## Computed Debye temperature, Poisson's ratio and elastic constant C12 for a set of crystals of three elements

The Debye temperature, Poisson's ratio and elastic constant C12 shown for these 6 crystals of three elements are calculated values, obtained with PET-MAD-S 1.6 in UPET.

| crystal | structure | elastic Debye temperature (K) | Poisson's ratio | C12 (GPa) |
|---|---|---|---|---|
| In2SbN | P-4m2 | 202.23 | 0.38 | 64 |
| In5Sb3As2 | R3m | 203.71 | 0.30 | 32 |
| TaIrGe | half-Heusler | 305.20 | 0.32 | 153 |
| Si6SnPb | R3m | 340.67 | 0.27 | 47 |
| Zr6CN5 | P-3m1 | 636.10 | 0.23 | 110 |
| Y2Sc5N7 | R-3m | 783.07 | 0.17 | 80 |

Crystals with a higher Poisson's ratio tend to have a lower Debye temperature. TaIrGe and In5Sb3As2 do not fit the pattern. The Poisson's ratio of TaIrGe, 0.32, is higher than that of In5Sb3As2, 0.30, but its Debye temperature is higher: 305.20 K versus 203.71 K. Y2Sc5N7 has the lowest Poisson's ratio in the set, 0.17, while that of In2SbN is the highest, at 0.38.